Calculated elastic constant C13, density and elastic constant C11 of crystals of space group R-3m that contain oxygen

For 9 crystals of space group R-3m that contain oxygen, the elastic constant C13, density and elastic constant C11 come from calculations with MACE-MPA-0 in MACE. The table collects them.

```
crystal      C13 (GPa)  density (g/cm³)  C11 (GPa)
Zr2Hf2NbO10     217.66              7.9        381
Nb2BO           177.00              7.5        350
Hf8BN3O4        155.54             13.3        336
Zn2Al3InO8       97.65              5.1        291
Al6C3O2         115.61              2.9        236
LiRhO2           69.32              6.0        206
ScIn3Cd2O8       87.15              6.2        201
Sc4CuAg3O8       72.70              5.1        188
AuSbO2           66.51              8.2         81
```

The elastic constant C13 and the elastic constant C11 tend to rise together. A higher elastic constant C13 usually comes with a higher elastic constant C11. Al6C3O2 and Zn2Al3InO8 go against this. Al6C3O2 has a higher elastic constant C13 (115.61 GPa against 97.65 GPa), yet its elastic constant C11 is lower (236 GPa against 291 GPa). At the top of the range in elastic constant C11 is Zr2Hf2NbO10, with 381 GPa. At the bottom is AuSbO2, with 81 GPa.